### Calculated density of states near the Fermi level and work function of films with (110) faces

For 12 films with (110) faces we computed the density of states near the Fermi level and work function at the PBEsol level in Quantum ESPRESSO 7.5. The results are given in the following table.

| crystal | crystal structure | film | DOS within 0.2 eV of the Fermi level (states/eV per atom) | work function (eV) |
|---|---|---|---|---|
| CoNiSi4(110) | I4_1/amd | 5.7 Å | 0.6 | 5.0 |
| ZrTa2C3(110) | – | 9 Å, Zr at the surface | 0.3 | 3.0 |
| Ti2Ni2GeSn(110) | – | 8 Å, Sn at the surface | 0.7 | 4.6 |
| TaAlNiRu(110) | P4mm | 8.4 Å | 0.7 | 4.5 |
| IrRu(110) | P4/mmm | 9.5 Å | 1.3 | 5.3 |
| Al5Ni7Pt2(110) | – | 14 Å, Pt at the surface | 0.6 | 5.3 |
| ZrTaC2(110) | P4/mmm | 9.1 Å | 0.2 | 3.6 |
| NiPt(110) | P4/mmm | 17.1 Å | 1.5 | 5.4 |
| Al2CuIr(110) | P4/mmm | 6.3 Å | 0.4 | 4.8 |
| ScBi(110) | rock salt | 10.5 Å | 0.4 | 4.1 |
| NbO(110) | Pm-3m | 16.8 Å | 0.5 | 3.4 |
| CoSi(110) | CsCl type | 7.8 Å | 0.7 | 4.9 |

The largest work function in the table belongs to NiPt(110) (5.4 eV), and the smallest to ZrTa2C3(110) (3.0 eV). As a rule of thumb for this table, the larger the work function, the higher the density of states near the Fermi level, although the trend is not strict. The trend does not hold for CoNiSi4(110) and Ti2Ni2GeSn(110). The work function is 5.0 eV for CoNiSi4(110) and 4.6 eV for Ti2Ni2GeSn(110), while the density of states near the Fermi level is 0.6 states/eV per atom for CoNiSi4(110), which is lower than the 0.7 states/eV per atom of Ti2Ni2GeSn(110). Likewise, Al5Ni7Pt2(110) has a larger work function than TaAlNiRu(110) (5.3 eV vs. 4.5 eV) but a density of states near the Fermi level that is lower (0.6 states/eV per atom vs. 0.7 states/eV per atom). If we take only the 3 crystals that contain tantalum, the mean work function is 3.7 eV. For the rest it is 4.8 eV.